# Crystals that contain strontium: calculated transverse speed of sound and volume per atom

For this part of the work we calculated the transverse speed of sound and volume per atom of 13 crystals that contain strontium, using PBEsol as implemented in GPAW, and the results are collected in the table below.

```
crystal                    transverse speed of sound (km/s)  volume per atom (Å³)
SrPb3F8 (Pm-3m)                                       1.908                16.757
BaSrTe2O6 (Pm)                                        1.808                17.195
LiSrH3 (cubic perovskite)                             4.046                10.684
SrMgO2 (P4/mmm)                                       4.130                13.866
SrZrSeO2 (P4/mmm)                                     3.454                18.555
Sr2PCl (R-3m)                                         2.464                29.007
Ba2SrSi6 (P-3m1)                                      3.057                24.022
BaSrPb4 (P2/m)                                        1.399                35.137
SrBr2 (fluorite)                                      1.643                32.611
Sr3SeO2 (P-3m1)                                       2.893                20.633
Sr3BiN (Pm-3m)                                        2.619                27.803
SrSe (rock salt)                                      2.509                29.907
SrSiO3 (cubic perovskite)                             5.367                 9.843
```

Of all the entries, BaSrPb4 shows the largest volume per atom, namely 35.137 Å³, and SrSiO3 the smallest, namely 9.843 Å³. On the whole, crystals with a higher transverse speed of sound tend to have a smaller volume per atom, although the trend is not without exceptions. This tendency does not hold everywhere. Ba2SrSi6 has a higher transverse speed of sound than SrPb3F8 (3.057 km/s against 1.908 km/s), yet its volume per atom of 24.022 Å³ is larger than the 16.757 Å³ of SrPb3F8.